Calculated electron affinity, minimum direct gap, surface energy and ionisation energy of films that contain silicon

The table below lists the electron affinity, minimum direct gap, surface energy and ionisation energy of 6 films that contain silicon, as calculated with LDA in GPAW 26.7.0.

| crystal | crystal structure | film | electron affinity (eV) | minimum direct gap (eV) | surface energy (J/m²) | ionisation energy (eV) |
|---|---|---|---|---|---|---|
| Ti2Ni2SiGe(100) | Pmn2_1 | 3.6 Å | 4.583 | 0.16 | 2.4 | 4.7 |
| Ge2SiN4(010) | P2_1/m | 6.0 Å | 5.056 | 1.40 | 2.5 | 6.5 |
| Si2GeC(100) | Pmn2_1 | 10.1 Å | 4.780 | 0.70 | 1.2 | 5.1 |
| SiO2(001) | P4_32_12 | 12.0 Å | 4.400 | 3.81 | 2.2 | 8.2 |
| SiGeN2O(010) | Cc | 5.6 Å | 4.582 | 2.08 | 2.1 | 6.6 |
| HfSiC2(11-20) | P3m1 | 10.0 Å | 2.726 | 1.34 | 1.6 | 4.1 |

Of the crystals in the table, SiO2(001) has the highest ionisation energy, at 8.2 eV, and HfSiC2(11-20) the lowest ionisation energy, at 4.1 eV. The two properties tend to move together: where the minimum direct gap is larger, the ionisation energy is usually higher too. A counterexample appears with HfSiC2(11-20) and Ti2Ni2SiGe(100): with 1.34 eV against 0.16 eV, HfSiC2(11-20) has the larger minimum direct gap, and still its ionisation energy is lower, at 4.1 eV compared with 4.7 eV.